A table of point defects in crystals that contain chromium: distance to the site's neighbours and density of states near the Fermi level

Here are 21 point defects in crystals that contain chromium, each with its distance to the site's neighbours and density of states near the Fermi level as calculated using r2SCAN in VASP 6.6.1.

| crystal | crystal structure | defect | mean distance to neighbours (Å) | DOS within 0.4 eV of the Fermi level (states/eV per atom) |
|---|---|---|---|---|
| TiCr2 | cubic Laves | V-doped, cell of 24 atoms | 2.83 | 0.581 |
| Cr2AlC | P6_3/mmc | Zn-doped, cell of 32 atoms | 2.74 | 0.757 |
| CrRh3 | Cu3Au type | 16.7% Pt | 2.69 | 1.053 |
| NbCr2 | cubic Laves | Sb-doped, cell of 24 atoms | 2.62 | 0.926 |
| V3Cr | Fm-3m | Ta-doped, cell of 32 atoms | 2.62 | 1.335 |
| Cr | bcc | 3.12% Ti | 2.51 | 0.618 |
| Nb3CrMoN5 | P3m1 | 20% S | 2.50 | 0.581 |
| LiCrRu2 | Heusler | Ni-doped, cell of 32 atoms | 2.49 | 0.671 |
| Nb2CrCo3 | P6_3/mmc | 16.7% Zn | 2.43 | 1.166 |
| Cr3Ge2 | P-6m2 | Si-doped, cell of 30 atoms | 2.29 | 0.714 |
| CrB | Cmcm | W-doped, cell of 24 atoms | 2.25 | 0.626 |
| Ta3Cr3W2N4 | P4mm | 25% C | 2.19 | 0.346 |
| Ti2CrN3 | P-3m1 | 25% W | 2.18 | 0.371 |
| NbCrN | P4/nmm | Ta-doped, cell of 24 atoms | 2.17 | 0.365 |
| CrW2MoN4 | P-3m1 | Ni-doped, cell of 32 atoms | 2.17 | 0.357 |
| VCrSiC | R3m | 25% Ta | 2.15 | 0.513 |
| CrWCN | Pmm2 | 25% V | 2.11 | 0.348 |
| Cr2Mo2CN3 | P3m1 | 25% V | 2.10 | 0.440 |
| CrMoC2 | P6_3/mmc | 12.5% Co | 2.08 | 0.541 |
| Sr2HfCrO6 | Fm-3m | Sc-doped, cell of 40 atoms | 2.02 | 0.183 |
| NbCrO4 | I-4m2 | 5% N | 1.93 | 0.236 |

The density of states near the Fermi level spans the range from 0.183 states/eV per atom for Sc-doped Sr2HfCrO6 to 1.335 states/eV per atom for Ta-doped V3Cr. A larger distance to the site's neighbours tends to go with a higher density of states near the Fermi level in this table. The comparison of V-doped TiCr2 with Nb2CrCo3 with 16.7% Zn goes against the trend. With 2.83 Å to 2.43 Å, V-doped TiCr2 has the larger distance to the site's neighbours, but with 0.581 states/eV per atom to 1.166 states/eV per atom, its density of states near the Fermi level is the lower of the two. Another pair that goes against the trend is Ta3Cr3W2N4 with 25% C and CrMoC2 with 12.5% Co. Although Ta3Cr3W2N4 with 25% C has a larger distance to the site's neighbours (2.19 Å, against 2.08 Å for CrMoC2 with 12.5% Co), its density of states near the Fermi level is lower: 0.346 states/eV per atom as opposed to 0.541 states/eV per atom. Among the 7 crystals that contain nitrogen, the mean density of states near the Fermi level comes to 0.401 states/eV per atom, whereas the other crystals average 0.709 states/eV per atom.